In the table below are the band gaps of 14 crystals that contain selenium. These values were not taken from elsewhere but calculated by us with HSE06@PBE in GPAW. The geometries entering these calculations come from an earlier relaxation with PBE+D3(BJ). The mean atomic mass in the table is not a result of the calculations but follows directly from the formula.

```
crystal        structure  mean atomic mass (u)  band gap (eV)
Ga4SeS3            P-6m2                  56.8           2.09
Al4Se3S            P-6m2                  47.1           1.87
Hf5Se4S6              Cm                  93.4           1.26
W2Mo2SeS7             Pm                  71.9           1.25
MoSeS                 Pc                  69.0           1.23
W2Mo2Se5S3            Pm                  87.6           1.18
WMo3Te2Se6            Pm                 100.1           1.18
Mo2Se3S           P2_1/m                  76.8           1.14
Sn3Se5S             P3m1                  87.0           1.09
WMoTe2Se2          P-6m2                 115.5           1.09
Ga5InTe5Se            Cm                  98.4           1.00
GaIn5Se6              Cm                  93.1           0.90
PtSnSe2S2          P-3m1                  89.3           0.77
InBi2SbTe3Se3         Cm                 127.4           0.41
```

- Among these crystals, Ga4SeS3 has the largest band gap, at 2.09 eV, while InBi2SbTe3Se3 has the smallest, at 0.41 eV.
- There is a general tendency for the band gap to be smaller where the mean atomic mass is higher, even if not every crystal follows it.
- Against this trend, Hf5Se4S6 combines a higher mean atomic mass than Mo2Se3S (93.4 u versus 76.8 u) with a band gap that is larger (1.26 eV versus 1.14 eV).
- The 3 crystals that contain indium have a mean band gap of 0.77 eV, against 1.29 eV for the remaining ones.